Point defects in crystals that contain niobium: computed maximum shift of a host atom and defect formation energy

The table lists maximum shift of a host atom and defect formation energy for 9 point defects in crystals that contain niobium, calculated at the SevenNet-l3i5 level with SevenNet.

<table>
<tr><th>crystal</th><th>crystal structure</th><th>defect</th><th>max. shift of a host atom (Å)</th><th>defect formation energy (eV)</th></tr>
<tr><td>Ta2Nb4AsP5</td><td>Cm</td><td>Nb-on-Ta antisite (site 2 of 2), cell of 36 atoms</td><td>0.01</td><td>−0.1</td></tr>
<tr><td>NbGaC2</td><td>P6_3mc</td><td>Ga vacancy, cell of 31 atoms</td><td>0.32</td><td>3.6</td></tr>
<tr><td>Y2TaNbO8</td><td>P2</td><td>Ta interstitial, cell of 25 atoms</td><td>0.34</td><td>4.1</td></tr>
<tr><td>TaNbC2</td><td>R-3m</td><td>H interstitial, cell of 29 atoms</td><td>0.13</td><td>1.9</td></tr>
<tr><td>KNbO3</td><td>Amm2</td><td>O vacancy (6-fold site), cell of 29 atoms</td><td>0.38</td><td>4.7</td></tr>
<tr><td>YNbO4</td><td>P2/c</td><td>O vacancy (4-fold site), cell of 23 atoms</td><td>0.20</td><td>5.7</td></tr>
<tr><td>TaNbC</td><td>P3m1</td><td>Nb vacancy, cell of 26 atoms</td><td>0.09</td><td>4.2</td></tr>
<tr><td>NbP</td><td>WC type</td><td>Nb interstitial, cell of 37 atoms</td><td>1.70</td><td>7.4</td></tr>
<tr><td>Ta3NbO10</td><td>Amm2</td><td>Ta vacancy (site 3 of 3), cell of 27 atoms</td><td>0.41</td><td>17.9</td></tr>
</table>

Where the maximum shift of a host atom is larger, the defect formation energy is mostly higher too. The tendency does not hold for the Ga vacancy in NbGaC2 and the Nb vacancy in TaNbC. With a larger maximum shift of a host atom (0.32 Å against 0.09 Å), the Ga vacancy in NbGaC2 still has a lower defect formation energy (3.6 eV against 4.2 eV). The comparison of the Ta interstitial in Y2TaNbO8 with the O vacancy in YNbO4 gives one more exception. Although the Ta interstitial in Y2TaNbO8 has the larger maximum shift of a host atom of the two, 0.34 Å against 0.20 Å, its defect formation energy of 4.1 eV is lower than the 5.7 eV found for the O vacancy in YNbO4. Among these crystals, the largest maximum shift of a host atom belongs to the Nb interstitial in NbP and the smallest maximum shift of a host atom to the Nb-on-Ta antisite in Ta2Nb4AsP5. The mean maximum shift of a host atom is 0.20 Å for the 5 crystals that contain tantalum and 0.65 Å for all others. All defects are in the neutral state. Their energies refer to exchange of atoms with the pure elements.